## Band gaps of crystals of space group R3m that contain oxygen

The table below lists the band gaps of 14 crystals of space group R3m that contain oxygen, calculated with PBEsol in FLEUR MaX-R8.1. Structural relaxation was done separately with PBE, and the relaxed structures were used as input. No calculation is needed for the mean atomic mass, which is fixed by the formula of each crystal.

| crystal | band gap (eV) | mean atomic mass (u) |
|---|---|---|
| RuPbO3 | 0.000 | 71.3 |
| Mg2Zn3O5 | 1.240 | 32.5 |
| LiAlO2 | 5.275 | 16.5 |
| ZnCdO2 | 0.000 | 52.4 |
| SrTiO3 | 2.093 | 36.7 |
| NaNbO3 | 2.385 | 32.8 |
| Al2O3 | 3.896 | 20.4 |
| HgSnCO | 0.000 | 86.8 |
| HfPbO3 | 2.925 | 86.7 |
| CoPtSeO | 0.000 | 87.2 |
| ScInO3 | 0.000 | 41.6 |
| MgGa2O4 | 2.291 | 32.5 |
| K2TaNbO6 | 2.213 | 44.8 |
| CdCuO2 | 0.000 | 52.0 |

- Although the mean atomic mass is nearly equal for HfPbO3 (86.7 u) and CoPtSeO (87.2 u), their band gap differs clearly: 2.925 eV against 0.000 eV.
- A higher mean atomic mass mostly goes together with a smaller band gap in this table.
- Exceptions exist, such as HfPbO3 compared with Mg2Zn3O5. The mean atomic mass of HfPbO3 (86.7 u) is higher than that of Mg2Zn3O5 (32.5 u), but its band gap (2.925 eV) is larger than 1.240 eV.